The following 7 crystals that contain cadmium were calculated with rev-vdW-DF2 in CP2K. The table gives their minimum optical phonon frequency and volume per atom.

```
crystal          min. optical phonon at Γ (cm⁻¹)  volume per atom (Å³)
CdF2 (fluorite)                           192.83                 13.50
CdO (wurtzite)                             44.90                 16.91
LiCdBi (P4/nmm)                            39.38                 24.16
ZnCdSe2 (P3m1)                            -32.14                 26.52
CdZnS2 (P-4m2)                            -55.03                 22.84
ZnCdTe2 (P-4m2)                           -60.97                 32.71
ZnCd3Se4 (P3m1)                           -72.52                 28.11
```

Ranked by minimum optical phonon frequency, the crystals largely fall in the reverse order in volume per atom, but the match is not exact. Compare LiCdBi and CdZnS2: the minimum optical phonon frequency is 39.38 cm⁻¹ for LiCdBi and -55.03 cm⁻¹ for CdZnS2, so LiCdBi has the higher minimum optical phonon frequency. Its volume per atom is nevertheless larger, at 24.16 Å³ against 22.84 Å³. A mean volume per atom of 27.55 Å³ is found for the 4 crystals that contain zinc. The other crystals average 18.19 Å³. The largest and smallest values of volume per atom are found for ZnCdTe2 (32.71 Å³) and CdF2 (13.50 Å³) respectively. Imaginary phonon frequencies are listed as negative numbers in this table. Any such entry means the structure is not stable in its current form.